## Calculated values for crystals of space group P4/mmm that contain selenium: longitudinal speed of sound, bulk modulus and Poisson's ratio

Collected below are the longitudinal speed of sound, bulk modulus and Poisson's ratio of 10 crystals of space group P4/mmm that contain selenium, obtained from PET-OMat-S calculations carried out with UPET.

```
crystal       longitudinal speed of sound (km/s)  bulk modulus (GPa)  Poisson's ratio
Sn3PbSe3S                                  3.505               46.15           0.2878
Sn2Pb2TeSe2S                               3.324               46.11           0.2963
K3BaSe2I                                   3.171               18.72           0.3183
Ge2SeS                                     4.812               68.73           0.2858
Ba2SeS                                     3.852               37.14           0.2502
Cd4Te2SeS                                  3.642               53.32           0.2945
Ba2Sr2TeSe3                                3.728               35.47           0.2440
CdSnSeO2                                   4.678               80.63           0.2807
SnPbSe2                                    3.327               46.64           0.2917
K3BaSe2Cl                                  3.229               18.41           0.3351
```

Crystals with a higher Poisson's ratio tend to have a lower longitudinal speed of sound. The tendency is not without exceptions. Thus Ge2SeS has a higher Poisson's ratio than Ba2Sr2TeSe3 (0.2858 against 0.2440), yet its longitudinal speed of sound is higher: 4.812 km/s compared with 3.728 km/s. The crystals Sn3PbSe3S and Ge2SeS have nearly the same Poisson's ratio (0.2878 and 0.2858), yet they differ clearly in longitudinal speed of sound, with 3.505 km/s and 4.812 km/s. Within this set, K3BaSe2Cl shows the highest Poisson's ratio and Ba2Sr2TeSe3 the lowest.